A table of ionisation energy, band gap and electron affinity for films with (010) faces

For 11 films with (010) faces, the ionisation energy, band gap and electron affinity were calculated with r2SCAN. The calculations were done in VASP 6.6.1. The table shows the results. The atomic positions and cells were relaxed with PBE beforehand.

| crystal | crystal structure | film | ionisation energy (eV) | band gap (eV) | electron affinity (eV) |
|---|---|---|---|---|---|
| BiSb(010) | P2_1/m | 11.2 Å | 4.61 | 0.238 | 4.4 |
| Si4GeSn(010) | Imm2 | 8.1 Å, H-capped | 4.65 | 1.095 | 3.6 |
| GeSnTeS(010) | Cm | 8.4 Å | 4.92 | 1.006 | 3.9 |
| Al5GaSb6(010) | Cm | 6.6 Å | 5.05 | 0.248 | 4.8 |
| Ge3TeSeS(010) | Cm | 10.0 Å | 5.14 | 0.856 | 4.3 |
| SnS(010) | Pnma | 4.0 Å | 5.23 | 1.433 | 3.8 |
| AlBN2(010) | – | 10 Å, Al at the surface | 5.40 | 2.451 | 2.9 |
| AlIn2As2P(010) | Cm | 4.2 Å | 5.63 | 2.096 | 3.5 |
| GaAlN2(010) | Pmc2_1 | 16.5 Å | 5.98 | 2.587 | 3.4 |
| TiSiO4(010) | Cmmm | 9.5 Å | 7.71 | 0.876 | 6.8 |
| TiO2(010) | Pbca | 9.3 Å | 8.29 | 3.006 | 5.3 |

The band gap and the ionisation energy seem to rise together. There may be exceptions to this. Comparing Si4GeSn(010) and Ge3TeSeS(010) shows an exception. The band gap is larger for Si4GeSn(010) (1.095 eV) than for Ge3TeSeS(010) (0.856 eV). The ionisation energy, however, is lower for Si4GeSn(010) (4.65 eV) than for Ge3TeSeS(010) (5.14 eV). SnS(010) and TiSiO4(010) are another exception. SnS(010) has the larger band gap, with 1.433 eV against 0.876 eV. Still, its ionisation energy of 5.23 eV is lower than the 7.71 eV of TiSiO4(010). Among these crystals, the band gap is largest for TiO2(010), with 3.006 eV. It is smallest for BiSb(010), with 0.238 eV.